### Table of minimum direct gap and electron affinity for films with (11-20) faces

Below are minimum direct gap and electron affinity of 8 films with (11-20) faces. We calculated them with VASP at the HSE06+D3(BJ) level. All calculations start from structures relaxed with r2SCAN.

```
crystal,crystal structure,film,minimum direct gap (eV),electron affinity (eV)
In2SbP(11-20),P3m1,4.4 Å,2.285,3.377
BaAgAs(11-20),P6_3/mmc,6.8 Å,0.516,3.403
Ga2InSbAs2(11-20),P3m1,4.3 Å,2.206,3.452
In3P2N(11-20),P3m1,3.9 Å,2.583,3.465
ZnHgTeS(11-20),P3m1,8.6 Å,2.016,4.063
ZnHgTeSe(11-20),P3m1,8.6 Å,1.879,4.087
InGaZnO4(11-20),R3m,6.6 Å,3.309,4.146
Al2GaIn2P5(11-20),R3m,6.0 Å,1.346,4.613
```

The electron affinity does not follow the minimum direct gap in any obvious way. Averaged over the 3 crystals that contain zinc, the electron affinity is 4.099 eV. For the rest it is 3.662 eV.